# Computed values of lattice parameter a and formation energy for crystals of space group F-43m that contain oxygen

The following table gives the calculated lattice parameter a and formation energy of 9 crystals of space group F-43m that contain oxygen. The calculations were carried out with PBE in GPAW.

| crystal | a (Å) | formation energy (eV/atom) |
|---|---|---|
| SrCaHfGeO6 | 7.9413 | -2.74 |
| CaNbFePbO6 | 7.9964 | -2.04 |
| LaMnTlMoO6 | 7.9948 | -1.95 |
| LaZnTlMoO6 | 8.0417 | -1.93 |
| MgMn4O8 | 8.2286 | -1.79 |
| ZnIn4CdO8 | 9.1727 | -1.46 |
| RbIO4 | 8.5480 | -0.46 |
| KIO4 | 8.4390 | -0.42 |
| NaIO4 | 8.2981 | -0.26 |

Crystals with a higher formation energy tend to have a larger lattice parameter a as well. Comparison of NaIO4 with ZnIn4CdO8 shows a departure from this pattern. The formation energy of NaIO4 is higher (-0.26 eV/atom compared with -1.46 eV/atom), whereas its lattice parameter a is smaller (8.2981 Å compared with 9.1727 Å). The largest lattice parameter a in the table is found for ZnIn4CdO8 (9.1727 Å), and the smallest lattice parameter a for SrCaHfGeO6 (7.9413 Å).

Calculations of this kind do not show whether all of these crystals can be made, and some of them exist only on paper.